The table lists the band gap, mean nearest-neighbour distance and density of 20 crystals of three elements, calculated with GFN1-xTB in tblite. Unlike the other columns, the mean atomic mass is derived from the formula rather than calculated.

| crystal | mean atomic mass (u) | band gap (eV) | mean nearest-neighbour distance (Å) | density (g/cm³) |
|---|---|---|---|---|
| B7SbN8 (Amm2) | 19 | 0.00 | 1.484 | 3.1 |
| B8AsN7 (Fmm2) | 16 | 1.09 | 1.501 | 2.7 |
| B4AsN3 (Pmm2) | 20 | 2.38 | 1.640 | 4.4 |
| B5As2N3 (R3m) | 25 | 0.00 | 1.680 | 4.6 |
| B2AsN (Pmn2_1) | 28 | 1.09 | 1.709 | 4.8 |
| Si3GeC6 (R3m) | 23 | 0.00 | 1.755 | 3.6 |
| HfSi2N4 (P2_1/m) | 42 | 1.36 | 1.791 | 5.4 |
| Ge3SnC4 (C2/m) | 48 | 0.68 | 1.793 | 6.0 |
| B3As2N (P3m1) | 33 | 0.00 | 1.830 | 5.0 |
| HfSi2N4 (Imma) | 42 | 0.81 | 1.868 | 6.9 |
| Si3PbC4 (P-43m) | 42 | 2.25 | 1.980 | 5.7 |
| AlB5P6 (P-6m2) | 22 | 0.00 | 1.991 | 2.1 |
| Si5Ge3C4 (P3m1) | 34 | 0.00 | 2.014 | 3.6 |
| ZrMoS5 (Pm) | 50 | 0.23 | 2.322 | 3.3 |
| NbMoS4 (Pmma) | 53 | 0.00 | 2.426 | 5.2 |
| W2SeS3 (R3m) | 90 | 1.51 | 2.436 | 8.7 |
| WSeS (Imm2) | 98 | 1.54 | 2.448 | 9.1 |
| Zr3HfS8 (I-42m) | 59 | 0.70 | 2.525 | 4.7 |
| CdCu2I4 (I-42m) | 107 | 2.57 | 2.700 | 5.3 |
| Ag2BrCl (Fd-3m) | 83 | 1.82 | 2.829 | 5.9 |

Where the mean atomic mass is higher, the density is usually higher too. Compared with B2AsN, ZrMoS5 has a higher mean atomic mass (50 u against 28 u) but a lower density (3.3 g/cm³ against 4.8 g/cm³), contrary to the trend. The lower density of ZrMoS5 follows from its larger volume per atom: 25.183 Å³ for ZrMoS5 and 9.502 Å³ for B2AsN. This outweighs its heavier atoms.